We calculate the distance to the site's neighbours and change in volume per atom of 6 point defects in crystals that contain tellurium with SG4, running VASP 6.6.1, and collect the results in this table.

<table>
<tr><th>crystal</th><th>crystal structure</th><th>defect</th><th>mean distance to neighbours (Å)</th><th>change in volume (%)</th></tr>
<tr><td>CuAgHgSnTe4</td><td>I-4</td><td>Mg-doped, cell of 40 atoms</td><td>2.78</td><td>1.903</td></tr>
<tr><td>In3CuP2Te2</td><td>P-4m2</td><td>Ge-doped, cell of 32 atoms</td><td>2.57</td><td>0.529</td></tr>
<tr><td>PdTe</td><td>NiAs type</td><td>Bi-doped, cell of 32 atoms</td><td>2.84</td><td>0.322</td></tr>
<tr><td>In2CuAgTe2Se2</td><td>C2</td><td>Sb-doped, cell of 32 atoms</td><td>2.69</td><td>-0.267</td></tr>
<tr><td>ZnCuAgSiTe4</td><td>I-4</td><td>B-doped, cell of 32 atoms</td><td>2.30</td><td>-2.593</td></tr>
<tr><td>HgTe</td><td>zinc blende</td><td>B-doped, cell of 32 atoms</td><td>2.32</td><td>-3.169</td></tr>
</table>

As a rule, though not without exceptions, the change in volume per atom is larger where the distance to the site's neighbours is larger. The tendency does not hold for Bi-doped PdTe and Mg-doped CuAgHgSnTe4. Although Bi-doped PdTe has a larger distance to the site's neighbours (2.84 Å, against 2.78 Å for Mg-doped CuAgHgSnTe4), its change in volume per atom of 0.322 % is smaller than the 1.903 % of Mg-doped CuAgHgSnTe4. The distance to the site's neighbours ranges from 2.30 Å for B-doped ZnCuAgSiTe4 to 2.84 Å for Bi-doped PdTe.